**Computed density and volume per atom for crystals of space group Pm**

For 8 crystals of space group Pm, the table gives density and volume per atom as calculated with PBEsol in VASP 6.6.1. Unlike the other columns, the mean atomic mass comes from the formula, not from the calculations.

| crystal | density (g/cm³) | volume per atom (Å³) | mean atomic mass (u) |
|---|---|---|---|
| ZrSi5Ge4C2 | 4.531 | 16.68 | 46 |
| TaNbSb2O10 | 5.840 | 13.76 | 48 |
| Al3Cu4Ru3 | 8.297 | 12.78 | 64 |
| AlIn5As5P | 5.204 | 26.77 | 84 |
| GaInSbAs | 5.570 | 28.41 | 95 |
| Ga2In2BiSbAs2 | 6.051 | 29.15 | 106 |
| Pt3SnTe2Se3S3 | 7.892 | 22.66 | 108 |
| Ge2SnPb | 6.574 | 29.75 | 118 |

As a rule, a higher mean atomic mass goes with a larger volume per atom in this table. Al3Cu4Ru3 runs against this: its mean atomic mass is higher than that of ZrSi5Ge4C2 (64 u against 46 u), yet its volume per atom, 12.78 Å³, is smaller than the 16.68 Å³ of ZrSi5Ge4C2. In Pt3SnTe2Se3S3 versus GaInSbAs the tendency breaks down too. Although Pt3SnTe2Se3S3 has the higher mean atomic mass, at 108 u against 95 u, the volume per atom of Pt3SnTe2Se3S3 (22.66 Å³) is smaller than that of GaInSbAs (28.41 Å³). At the top of the range, Ge2SnPb reaches a volume per atom of 29.75 Å³. At the bottom stands Al3Cu4Ru3 with 12.78 Å³. Taking the 3 crystals that contain indium as one group, their mean volume per atom is 28.11 Å³, against 19.13 Å³ for the rest.